This table presents the maximum zone-centre phonon frequency without LO shift and Fermi velocity of 15 crystals that contain copper. The values were computed with PBE using the unnamed code. The mean atomic mass is not a result of the calculations but follows directly from the chemical formula.

| crystal | structure | max. phonon at Γ, no LO shift (cm⁻¹) | mean atomic mass (u) | mean Fermi velocity (×10⁵ m/s) |
|---|---|---|---|---|
| ZnCu2Ag | Heusler | 187 | 75.1 | 12.177 |
| AlCu2Ag | Cmmm | 258 | 65.5 | 9.752 |
| Al2CuAg | P2/m | 320 | 56.3 | 9.066 |
| InNiCu2 | F-43m | 202 | 75.2 | 8.011 |
| AlNiCu2 | F-43m | 297 | 53.2 | 7.938 |
| ZnNiCu2 | P4/mmm | 244 | 62.8 | 6.125 |
| AlCuTe2 | R-3m | 254 | 86.4 | 5.626 |
| NiCu2Pt | C2/m | 245 | 95.2 | 4.593 |
| Hf2Cu | I4/mmm | 156 | 140.2 | 3.840 |
| Ti2CuAg | P4mm | 291 | 66.8 | 3.761 |
| Co2CuAg | P4mm | 255 | 72.3 | 3.672 |
| Hf2CuPt | P4/mmm | 155 | 153.9 | 3.521 |
| ZnCuO2 | P-6m2 | 419 | 40.2 | 2.863 |
| FeCuSeO | P3m1 | 393 | 53.6 | 2.185 |
| ZnCuO2 | P3m1 | 454 | 40.2 | 2.039 |

The maximum zone-centre phonon frequency without LO shift is highest for ZnCuO2 (P3m1), with 454 cm⁻¹, and lowest for Hf2CuPt, with 155 cm⁻¹. As a rule, those crystals whose mean atomic mass is higher have a maximum zone-centre phonon frequency without LO shift that is lower. Not every crystal fits. NiCu2Pt has a higher mean atomic mass than ZnCu2Ag (95.2 u against 75.1 u), but a higher maximum zone-centre phonon frequency without LO shift (245 cm⁻¹ against 187 cm⁻¹). Averaged over the 3 crystals that contain oxygen, the maximum zone-centre phonon frequency without LO shift is 422 cm⁻¹. For the remaining crystals the average is 239 cm⁻¹.